## Calculated minimum optical phonon frequency and lattice parameter a for crystals with the half-Heusler structure that contain silicon

For 12 crystals with the half-Heusler structure that contain silicon we have calculated the minimum optical phonon frequency and lattice parameter a with r2SCAN, and the runs were done in VASP. The results are tabulated below. The mean atomic mass given in the table is simply taken from the formula of each crystal.

| crystal | min. optical phonon at Γ (cm⁻¹) | a (Å) | mean atomic mass (u) |
|---|---|---|---|
| NiRuSi | 221.4 | 5.471 | 63 |
| CoWSi | 248.7 | 5.520 | 90 |
| TiNiSi | 302.5 | 5.543 | 45 |
| NiPtSi | 209.3 | 5.566 | 94 |
| NiMoSi | 254.4 | 5.577 | 61 |
| TaNiSi | 237.1 | 5.631 | 89 |
| PtIrSi | 189.4 | 5.643 | 138 |
| RuMoSi | 224.8 | 5.784 | 75 |
| IrMoSi | 246.0 | 5.830 | 105 |
| PtMoSi | 216.2 | 5.893 | 106 |
| PdMoSi | 197.5 | 5.904 | 77 |
| HfPtSi | 183.5 | 6.062 | 134 |

- The highest minimum optical phonon frequency in the table belongs to TiNiSi (302.5 cm⁻¹), and the lowest to HfPtSi (183.5 cm⁻¹).
- Where the minimum optical phonon frequency is higher, the mean atomic mass is mostly lower, though not in every case.
- CoWSi goes against this: its minimum optical phonon frequency is higher than that of NiRuSi (248.7 cm⁻¹ against 221.4 cm⁻¹), yet its mean atomic mass is higher (90 u against 63 u).
- Averaged over the 4 crystals that contain platinum, the minimum optical phonon frequency is 199.6 cm⁻¹. For the remainder the average is 241.6 cm⁻¹.